# Crystals of space group Fm-3m that contain iodine and their band gap, density and lattice parameter a

Calculations with PBEsol, run in GPAW 26.7.0, provide the band gap, density and lattice parameter a of the 10 crystals of space group Fm-3m that contain iodine listed below.

```
crystal    band gap (eV)  density (g/cm³)    a (Å)
Cs2InAgI6            0.0             5.16  11.7177
Rb2SnI6              0.0             4.64  11.4629
Cs2GeI6              0.0             5.03  11.3250
Cs2GeSnI6            0.2             4.71  11.9759
Cs2KInI6             1.3             4.19  12.3271
K2LiBiI6             1.9             4.24  11.8268
RbLi2BiI6            2.4             3.43  12.7435
RbNa2BiI6            2.5             3.52  12.7646
RbK2BiI6             2.7             3.59  12.8032
Li8I7Cl              3.6             4.10  11.6660
```

In the series RbLi2BiI6 2.4 eV, RbNa2BiI6 2.5 eV, RbK2BiI6 2.7 eV, where a single element is replaced by the next one down its group, the band gap increases at every step. As a rule, those crystals whose density is higher have a band gap that is smaller. Not every pair follows the trend. Li8I7Cl, whose density is higher than that of RbLi2BiI6 (4.10 g/cm³ versus 3.43 g/cm³), has a band gap of 3.6 eV, which is larger than the 2.4 eV found for RbLi2BiI6. Those 4 crystals in the table that contain caesium average 0.4 eV in band gap, while the others average 2.2 eV.